Values for degree of spin polarisation near the Fermi level and net spin moment per atom of 17 crystals of two elements come from WC calculations run in FLEUR. Geometries come from an earlier relaxation with r2SCAN.

```
crystal             degree of spin polarisation (%)  net moment per atom (μB)
VO2 (P4_2/mnm)                                89.74                     0.329
LuCo5 (P6/mmm)                                78.50                     1.186
Co5Pd (P-3m1)                                 71.23                     1.447
CoCu (CsCl type)                              66.10                     0.737
Co7Ni (Pmm2)                                  61.18                     1.476
Fe2Ni (CdI2 type)                             58.85                     1.925
Mn3Ge (Cu3Au type)                            53.50                     1.751
InFe (P6/mmm)                                 48.74                     0.999
CrB2 (P6/mmm)                                 41.71                     0.389
Mn3Si (Pm-3n)                                 40.80                     0.506
Ag2Mo (Immm)                                  34.87                     0.255
Fe7Co (Im-3m)                                 28.93                     2.264
MnPt3 (Cu3Au type)                            25.75                     1.050
LuNi5 (P6/mmm)                                20.29                     0.249
FeSn (P6/mmm)                                 18.20                     0.964
Mn2Sb (P4/nmm)                                18.08                     2.247
MnAl2 (P4/mmm)                                 7.71                     0.421
```

- At 2.264 μB, the net spin moment per atom of Fe7Co is the largest here. The net spin moment per atom of LuNi5, 0.249 μB, is the smallest.
- I see no consistent link between the degree of spin polarisation near the Fermi level and the net spin moment per atom in these data.
- Averaged over the 4 crystals that contain iron, the net spin moment per atom is 1.538 μB, against 0.926 μB for the rest.
- Similar degree of spin polarisation near the Fermi level does not mean similar net spin moment per atom: FeSn and Mn2Sb have 18.20 % and 18.08 %, but 0.964 μB and 2.247 μB.